Computed minimum direct gap and refractive index of crystals that contain barium

We computed minimum direct gap and refractive index with PBEsol in VASP for 9 crystals that contain barium, and the table gives the results.

```
crystal,structure,minimum direct gap (eV),long-wavelength refractive index
BaCl2,fluorite,5.48,1.745
Ba2ZrGeO6,Fm-3m,3.95,2.203
BaSiO3,Amm2,3.41,1.954
BaLaPbPO6,F-43m,2.82,2.401
Ba2BiSbO6,C2/m,2.67,2.340
BaLiTeF,P4/nmm,2.55,2.203
BaSrO2,P4/mmm,2.05,2.025
BaSrTe2,R-3m,2.01,2.508
BaTe,rock salt,1.79,2.520
```

Of all entries, BaTe has the highest refractive index, at 2.520, and BaCl2 the lowest, at 1.745. The refractive index and the minimum direct gap tend to move in opposite directions: where the refractive index is higher, the minimum direct gap is mostly smaller. Look at BaLaPbPO6 and BaSrO2 to see that the rule is not strict: BaLaPbPO6 has a higher refractive index (2.401 against 2.025), but a larger minimum direct gap (2.82 eV against 2.05 eV). If we split the table, the 3 crystals that contain tellurium average 2.410 in refractive index, the remaining ones 2.111.